# Calculated lattice parameter a, formation energy and density of crystals of space group Pmm2 that contain carbon

I ran r2SCAN calculations in GPAW for 14 crystals of space group Pmm2 that contain carbon, and the table below gives the lattice parameter a, formation energy and density that came out of them. The mean atomic mass in the table is not a result of the calculations but follows directly from the formula.

| crystal | mean atomic mass (u) | a (Å) | formation energy (eV/atom) | density (g/cm³) |
|---|---|---|---|---|
| GePb6C5 | 114.7 | 3.804 | 1.22 | 9.3 |
| TaWC2 | 97.2 | 2.851 | -0.24 | 14.8 |
| HfWC2 | 96.6 | 2.859 | -0.12 | 13.7 |
| SiSnPbC | 91.5 | 3.858 | 0.84 | 6.7 |
| Ta2Nb2TeC2S | 91.4 | 3.115 | -0.40 | 10.2 |
| Si2Ge3Pb2C | 87.6 | 4.007 | 0.36 | 6.3 |
| Si2Ge3SnPbC | 76.5 | 4.048 | 0.35 | 5.7 |
| ZrWC2 | 74.8 | 2.864 | -0.11 | 10.5 |
| GeSn6C5 | 70.4 | 3.653 | 0.70 | 6.6 |
| Ta2NbVC4 | 69.2 | 3.123 | -0.66 | 10.7 |
| Si2Ge3Sn2C | 65.4 | 3.932 | 0.27 | 5.1 |
| TiWC2 | 63.9 | 2.783 | -0.17 | 10.0 |
| TaSiC2 | 58.3 | 2.584 | 0.46 | 8.4 |
| Si6GeC5 | 25.1 | 3.143 | -0.04 | 3.6 |

The density tends to move opposite to the lattice parameter a, in the sense that crystals whose lattice parameter a is larger mostly have a lower density. Ta2NbVC4 and TaSiC2 go against the trend. With a lattice parameter a of 3.123 Å, Ta2NbVC4 lies above TaSiC2 at 2.584 Å, while its density is higher, at 10.7 g/cm³ against 8.4 g/cm³. Although the lattice parameter a of Ta2Nb2TeC2S (3.115 Å) is close to that of Si6GeC5 (3.143 Å), the two crystals are quite far apart in density, with 10.2 g/cm³ against 3.6 g/cm³.